Table of elastic constant C44 and lattice parameter a for crystals with the cubic perovskite structure

Elastic constant C44 and lattice parameter a were calculated for 15 crystals with the cubic perovskite structure with PBEsol in VASP 6.6.1 and are collected below.

```
crystal  C44 (GPa)   a (Å)
KCdF3        13.32  4.3970
LiCdF3        6.46  4.3541
KTaSe3       23.90  5.0488
YCuO3        67.71  3.7351
SrMoO3       64.58  3.9549
RbSnI3        3.58  6.1475
CsCdF3       20.97  4.4710
RbGeI3        7.73  5.8072
BaVO3       135.64  3.8985
LiNbO3       65.37  3.9236
NaCdF3        8.70  4.3672
LaAlSe3      36.10  4.8796
CsMnF3       32.80  4.3006
YGaRh3        4.11  4.5093
RbCdF3       16.43  4.4220
```

In most rows a higher elastic constant C44 goes with a smaller lattice parameter a. Exception: KTaSe3 has the higher elastic constant C44 (23.90 GPa vs 6.46 GPa for LiCdF3), but its lattice parameter a is larger (5.0488 Å vs 4.3541 Å).

LaAlSe3 against NaCdF3 is a further case. The elastic constant C44 of LaAlSe3 is higher (36.10 GPa against 8.70 GPa), while its lattice parameter a, at 4.8796 Å, is larger than the 4.3672 Å found for NaCdF3. LiCdF3 6.46 GPa, NaCdF3 8.70 GPa, KCdF3 13.32 GPa, RbCdF3 16.43 GPa, CsCdF3 20.97 GPa. Elastic constant C44 increases with each step down the group. Range of elastic constant C44: from 3.58 GPa for RbSnI3 to 135.64 GPa for BaVO3.